# Minimum direct gap, formation energy, effective electron mass and maximum zone-centre phonon frequency without LO shift of crystals that contain fluorine

The table lists the minimum direct gap, formation energy, effective electron mass and maximum zone-centre phonon frequency without LO shift of 12 crystals that contain fluorine. We calculate all values with rVV10 in the unnamed code.

```
crystal,minimum direct gap (eV),formation energy (eV/atom),electron mass (mₑ),"max. phonon at Γ, no LO shift (cm⁻¹)"
RbKAl2F8 (Cmmm),6.9,-3.51,0.504,637
H3CF (P2_1/c),6.8,-0.62,1.069,3090
H2SeC10O2F4 (P-1),2.7,-0.46,1.066,3192
Ge4NClF4 (Cm),2.5,-1.39,0.598,685
La2SeCl2F2 (R-3m),2.5,-3.17,0.884,313
TeH2C10O2F4 (P-1),2.3,-0.43,1.097,3180
SiH22C16Br6N2F2 (P-1),2.1,-0.37,2.152,3168
Pb4NClF4 (Cm),1.9,-1.48,0.697,555
Sn4NClF4 (Cm),1.7,-1.53,0.418,644
SnAs2H22C16Br6F2 (P-1),1.6,-0.30,1.595,3127
BiTeF (P6_3mc),1.2,-1.17,0.266,202
CdPbPF (P4/nmm),1.0,-0.88,0.252,278
```

The maximum zone-centre phonon frequency without LO shift ranges from 202 cm⁻¹ for BiTeF up to 3192 cm⁻¹ for H2SeC10O2F4. The effective electron mass and the maximum zone-centre phonon frequency without LO shift mostly rise together: a larger effective electron mass usually comes with a higher maximum zone-centre phonon frequency without LO shift. Compared with Sn4NClF4, La2SeCl2F2 goes against the trend. It has a larger effective electron mass, 0.884 mₑ instead of 0.418 mₑ, and still its maximum zone-centre phonon frequency without LO shift of 313 cm⁻¹ is lower than the 644 cm⁻¹ of Sn4NClF4. We find a further exception in SnAs2H22C16Br6F2 and H2SeC10O2F4. Although SnAs2H22C16Br6F2 has the larger effective electron mass (1.595 mₑ for SnAs2H22C16Br6F2, 1.066 mₑ for H2SeC10O2F4), its maximum zone-centre phonon frequency without LO shift of 3127 cm⁻¹ is lower than the 3192 cm⁻¹ of H2SeC10O2F4. Here only one element changes, each time to the one below it in the same group, and the maximum zone-centre phonon frequency without LO shift drops every time (Ge4NClF4 685 cm⁻¹, Sn4NClF4 644 cm⁻¹, Pb4NClF4 555 cm⁻¹). Some of these crystals exist only on paper, and calculations like these do not reveal whether all of them can be made.